This table gives calculated values of the Poisson's ratio, elastic constant C13, transverse speed of sound and shear modulus for 16 crystals of space group I4/mmm. All calculations were carried out with MACE-MPA-0 in MACE.

| crystal | Poisson's ratio | C13 (GPa) | transverse speed of sound (km/s) | shear modulus (GPa) |
|---|---|---|---|---|
| In3Te2S | 0.325 | 22 | 1.548 | 14.4 |
| Ba3Zr2Te7 | 0.329 | 28 | 1.705 | 16.0 |
| La2YO2 | 0.261 | 15 | 2.011 | 18.8 |
| Sn5Te4Se | 0.278 | 9 | 1.796 | 20.0 |
| KMn2As2 | 0.221 | 18 | 2.152 | 21.6 |
| BaBe2As2 | 0.300 | 53 | 2.564 | 32.7 |
| Ti2GaCu | 0.313 | 98 | 2.725 | 46.5 |
| Ce2CuO4 | 0.326 | 73 | 2.776 | 55.5 |
| NbNi2Si2 | 0.327 | 147 | 3.231 | 71.8 |
| LiNi8 | 0.300 | 134 | 3.077 | 75.8 |
| Co2Cu | 0.292 | 134 | 3.022 | 80.9 |
| MnCo5Pd2 | 0.280 | 129 | 3.007 | 84.8 |
| Hf2Mo3N5 | 0.355 | 174 | 2.964 | 94.1 |
| Zr2CrN3 | 0.300 | 141 | 3.982 | 106.8 |
| Hf2MoN3 | 0.340 | 193 | 3.023 | 110.5 |
| TaW2 | 0.330 | 225 | 2.623 | 125.2 |

At the top of the range for shear modulus is TaW2, with 125.2 GPa. At the bottom is In3Te2S, with 14.4 GPa. There is a general tendency for the elastic constant C13 to rise with the shear modulus: a higher shear modulus mostly goes with a higher elastic constant C13.

Compare Sn5Te4Se with In3Te2S: Sn5Te4Se has the higher shear modulus (20.0 GPa against 14.4 GPa) but the lower elastic constant C13 (9 GPa against 22 GPa). Another pair that breaks the pattern is MnCo5Pd2 and NbNi2Si2. Although MnCo5Pd2 has the higher shear modulus, at 84.8 GPa compared with 71.8 GPa, its elastic constant C13 of 129 GPa is lower than that of NbNi2Si2, which is 147 GPa. Of the crystals in the table, 3 contain tellurium. Their mean shear modulus is 16.8 GPa, whereas that of the rest is 71.2 GPa.